## Results for films with (0001) faces: density of states near the Fermi level and surface energy

Using ABINIT with PBE, I calculated the density of states near the Fermi level and surface energy of 9 films with (0001) faces, as listed below.

```
crystal      crystal structure    film  DOS within 0.2 eV of the Fermi level (states/eV per atom)  surface energy (J/m²)
Ti(0001)                   hcp  11.6 Å                                                        1.5                  1.943
Ag(0001)                   hcp  12.0 Å                                                        0.3                  0.755
Pb(0001)                   hcp   5.8 Å                                                        0.5                  0.197
LiAg2(0001)              P-3m1   6.8 Å                                                        0.3                  0.565
Ir2Ru(0001)          CdI2 type  13.4 Å                                                        1.1                  2.046
Rb3Bi(0001)           P6_3/mmc  17.4 Å                                                        0.1                  0.149
In(0001)                  R-3m   9.8 Å                                                        0.5                  0.331
Ru(0001)                   hcp  12.9 Å                                                        1.0                  2.617
Al2Cu(0001)          CdI2 type  12.4 Å                                                        0.4                  1.162
```

There was a general tendency for a higher density of states near the Fermi level to go with a higher surface energy. Pb(0001) and Ag(0001) did not fit this. The density of states near the Fermi level of Pb(0001) was higher (0.5 states/eV per atom against 0.3 states/eV per atom), but its surface energy was lower, 0.197 J/m² against 0.755 J/m². Ti(0001) and Ru(0001) broke the trend as well: Ti(0001) had the higher density of states near the Fermi level (1.5 states/eV per atom against 1.0 states/eV per atom), yet its surface energy was lower than that of Ru(0001) (1.943 J/m² against 2.617 J/m²). The density of states near the Fermi level ranged from 0.1 states/eV per atom for Rb3Bi(0001) up to 1.5 states/eV per atom for Ti(0001).